# Point defects in crystals that contain silicon and their maximum gap near the Fermi level and maximum shift of a host atom

For this table we took 15 point defects in crystals that contain silicon and ran PBEsol calculations in GPAW 26.7.0 to get their maximum gap near the Fermi level and maximum shift of a host atom.

| crystal | crystal structure | defect | max. gap near the Fermi level (eV) | max. shift of a host atom (Å) |
|---|---|---|---|---|
| Si5Ge3 | P-43m | Si-on-Ge antisite, cell of 32 atoms | 0.355 | 0.0 |
| Si4Ge | R3m | Si-on-Ge antisite (site 2 of 2), cell of 40 atoms | 0.428 | 0.0 |
| Si3Ge7 | R3m | Ge-on-Si antisite (site 3 of 3), cell of 40 atoms | 0.378 | 0.0 |
| Si5Ge | Pm | Li interstitial, cell of 25 atoms | 0.321 | 0.1 |
| SiGe | Pm | Li interstitial, cell of 33 atoms | 0.222 | 0.1 |
| Si7Ge | P-43m | Si interstitial, cell of 33 atoms | 0.326 | 0.1 |
| Ge2SiN4 | Cc | H interstitial, cell of 29 atoms | 2.364 | 0.1 |
| SiSn3C4 | P-43m | H interstitial, cell of 33 atoms | 1.489 | 0.2 |
| Na2Si2Se5 | Cmcm | H interstitial, cell of 37 atoms | 2.281 | 0.2 |
| Zn4SiGeO8 | I-4 | O vacancy (next to 1 Si), cell of 27 atoms | 2.431 | 0.4 |
| SiGeO4 | P2_1/c | O vacancy (next to 2 Ge and 1 Si), cell of 35 atoms | 2.652 | 0.4 |
| Si2Ge | Imm2 | H interstitial, cell of 31 atoms | 0.321 | 0.5 |
| Si3PbO8 | C2 | O vacancy (site 4 of 4), cell of 23 atoms | 2.168 | 0.6 |
| SiC | Amm2 | H interstitial, +3% biaxial strain in the (001) plane, cell of 33 atoms | 0.229 | 0.6 |
| TiSiC2 | P3m1 | Si-on-C antisite (next to 3 Si and 1 Ti), cell of 36 atoms | 0.419 | 0.6 |

Between maximum gap near the Fermi level and maximum shift of a host atom we found no clear relation in this table. The O vacancy in SiGeO4 stood out with the largest maximum gap near the Fermi level of the set, 2.652 eV, and the Li interstitial in SiGe with the smallest maximum gap near the Fermi level, 0.222 eV. With almost equal maximum gaps near the Fermi level (0.326 eV for the Si interstitial in Si7Ge, 0.321 eV for the H interstitial in Si2Ge), the two still differed clearly in maximum shift of a host atom, 0.1 Å against 0.5 Å.